## Crystals of space group P-43m that contain arsenic: longitudinal speed of sound and lattice parameter a

This table contains 7 crystals of space group P-43m that contain arsenic and their longitudinal speed of sound and lattice parameter a, each calculated with MACE-MPA-0 in MACE 0.3.16.

```
crystal,longitudinal speed of sound (km/s),a (Å)
Ga4AsP3,5.6,5.5649
Al4SbAs3,5.4,5.8269
Ga3InAs4,4.2,5.8694
Ga4SbAs3,4.2,5.8596
In4As3P,4.1,6.1356
GaIn3As4,4.0,6.0898
In4SbAs3,3.7,6.3055
```

Ga4AsP3 shows the highest longitudinal speed of sound, 5.6 km/s, while In4SbAs3 shows the lowest longitudinal speed of sound, 3.7 km/s. In most cases, a larger lattice parameter a goes with a lower longitudinal speed of sound.

The tendency does not hold for In4As3P and GaIn3As4. Although In4As3P has the larger lattice parameter a, 6.1356 Å compared with 6.0898 Å, its longitudinal speed of sound of 4.1 km/s is higher than the 4.0 km/s of GaIn3As4. Moving down the group in the series Al4SbAs3 5.4 km/s, Ga4SbAs3 4.2 km/s, In4SbAs3 3.7 km/s, the longitudinal speed of sound drops at each step.